## Calculated mean nearest-neighbour distance, formation energy and density for crystals of space group R3m

The following table holds calculated values of the mean nearest-neighbour distance, formation energy and density for 11 crystals of space group R3m. The calculations were done with PBE in VASP.

<table>
<tr><th>crystal</th><th>mean nearest-neighbour distance (Å)</th><th>formation energy (eV/atom)</th><th>density (g/cm³)</th></tr>
<tr><td>Li4In2CdPd</td><td>2.767</td><td>−0.390</td><td>5.52</td></tr>
<tr><td>GaIn3As4</td><td>2.607</td><td>−0.248</td><td>5.26</td></tr>
<tr><td>SiGe7Sn2</td><td>2.507</td><td>0.057</td><td>4.96</td></tr>
<tr><td>In7As3P4</td><td>2.602</td><td>−0.229</td><td>4.92</td></tr>
<tr><td>Zn2Hg2TeSe2S</td><td>2.537</td><td>−0.348</td><td>6.36</td></tr>
<tr><td>Y2Sc4GaN7</td><td>2.286</td><td>−1.529</td><td>5.12</td></tr>
<tr><td>Al2In2BN5</td><td>1.844</td><td>−0.372</td><td>5.13</td></tr>
<tr><td>MgHg3SeS3</td><td>2.564</td><td>−0.449</td><td>6.19</td></tr>
<tr><td>Mg5Hg3Se4S4</td><td>2.552</td><td>−0.881</td><td>4.59</td></tr>
<tr><td>CaSnPN</td><td>2.504</td><td>−0.284</td><td>4.69</td></tr>
<tr><td>GeSnC8</td><td>1.662</td><td>1.103</td><td>5.38</td></tr>
</table>

The formation energy ranges from −1.529 eV/atom for Y2Sc4GaN7 to 1.103 eV/atom for GeSnC8. Within this table, the formation energy gives no clear indication of the mean nearest-neighbour distance. A mean formation energy of 0.292 eV/atom is found for the 3 crystals that contain tin, compared with −0.556 eV/atom for the rest.

PBE usually gives volumes slightly larger than measured, and so densities that are slightly too low.